This entry collects 11 point defects in crystals that contain barium. For each one, the maximum gap near the Fermi level and defect formation energy were calculated with LDA, and the runs were done in Quantum ESPRESSO 7.5.

| crystal | crystal structure | defect | max. gap near the Fermi level (eV) | defect formation energy (eV) |
|---|---|---|---|---|
| Ba2SrTi3O9 | P4mm | Li interstitial, cell of 31 atoms | 1.954 | 0.3 |
| Ba2CaWO6 | I4/m | Li interstitial, cell of 31 atoms | 3.003 | 0.8 |
| Ba2TaAlO6 | P4/mmm | O interstitial, cell of 31 atoms | 0.367 | 1.0 |
| BaTe | rock salt | H interstitial, cell of 33 atoms | 0.846 | 1.3 |
| Ba2PCl | R-3m | P vacancy, cell of 27 atoms | 0.839 | 2.9 |
| Ba2Sr2RuMoO8 | Amm2 | Ba vacancy (site 2 of 2), cell of 27 atoms | 0.304 | 5.1 |
| Ba3SrTa2O9 | P-3m1 | O vacancy (6-fold site), cell of 29 atoms | 2.450 | 6.7 |
| Ba3GeO5 | I4/mcm | Ba vacancy (8-fold site), cell of 35 atoms | 3.676 | 7.5 |
| BaTiO3 | cubic perovskite | Ba vacancy, cell of 39 atoms | 1.901 | 9.5 |
| BaSrTi2O6 | Cm | Ti vacancy (site 1 of 2), cell of 29 atoms | 1.710 | 15.7 |
| Ba2ZrTiO6 | P4mm | Ti vacancy, cell of 39 atoms | 2.730 | 16.5 |

At 16.5 eV, the Ti vacancy in Ba2ZrTiO6 tops the table in defect formation energy, while the Li interstitial in Ba2SrTi3O9 sits at the bottom with 0.3 eV. In this table the defect formation energy and the maximum gap near the Fermi level show no clear relation to each other. A mean defect formation energy of 10.5 eV is found for the 4 crystals that contain titanium, against 3.6 eV for the remaining ones.